# Worked example with films that contain aluminium: band gap, electron affinity and ionisation energy

The table below lists the band gap, electron affinity and ionisation energy of 15 films that contain aluminium, all calculated with LDA in CP2K. Before these calculations, the crystal structures had been relaxed with PBE.

\begin{tabular}{lrrrrr}
\hline
crystal & crystal structure & film & band gap (eV) & electron affinity (eV) & ionisation energy (eV) \\
\hline
AlBN2(11-20) & P3m1 & 8.6 Å & 2.77 & 2.6 & 5.374 \\
ScAl3N4(010) & Cm & 6.5 Å & 2.55 & 2.7 & 5.276 \\
ScAlO3(11-20) & R3c & 5.1 Å & 3.73 & 3.1 & 6.786 \\
AlGaIn3As3N2(010) & Cm & 3.9 Å & 1.73 & 3.8 & 5.547 \\
Al2AsP(11-20) & P3m1 & 7.9 Å & 1.81 & 4.0 & 5.775 \\
AlGa2As3(11-20) & P3m1 & 8.1 Å & 1.08 & 4.1 & 5.165 \\
GaAlP2(11-20) & P3m1 & 7.8 Å & 1.70 & 4.2 & 5.846 \\
GaAlAs2(100) & C2 & 20.3 Å & 0.96 & 4.2 & 5.163 \\
Al2Ga4Sb4AsP(010) & – & 9 Å, P at the surface & 0.60 & 4.2 & 4.842 \\
AlIn2Cu3O6(010) & C2/m & 14.4 Å & 0.22 & 4.4 & 4.600 \\
Al2GaInN4(11-20) & P3m1 & 6.5 Å & 1.39 & 4.5 & 5.896 \\
Al2Ga2InSb5(11-20) & R3m & 6.7 Å & 0.16 & 4.8 & 4.922 \\
AlInCu2O4(11-20) & P-3m1 & 7.8 Å & 0.21 & 4.8 & 4.982 \\
AlGaIn2N4(11-20) & P3m1 & 5.1 Å & 0.53 & 5.0 & 5.519 \\
AlInO3(11-20) & R3c & 5.2 Å & 1.37 & 5.4 & 6.748 \\
\hline
\end{tabular}

A quick scan shows that the ionisation energy ranges from 4.600 eV for AlIn2Cu3O6(010) up to 6.786 eV for ScAlO3(11-20). As a general pattern, the ionisation energy tends to be higher where the band gap is larger. Some crystals may not follow it. Not every pair follows it. Compare AlBN2(11-20) and AlInO3(11-20): the band gap of AlBN2(11-20) is 2.77 eV, that of AlInO3(11-20) is 1.37 eV, but for the ionisation energy we find 5.374 eV for AlBN2(11-20) and 6.748 eV for AlInO3(11-20), so the ionisation energy of AlBN2(11-20) is lower.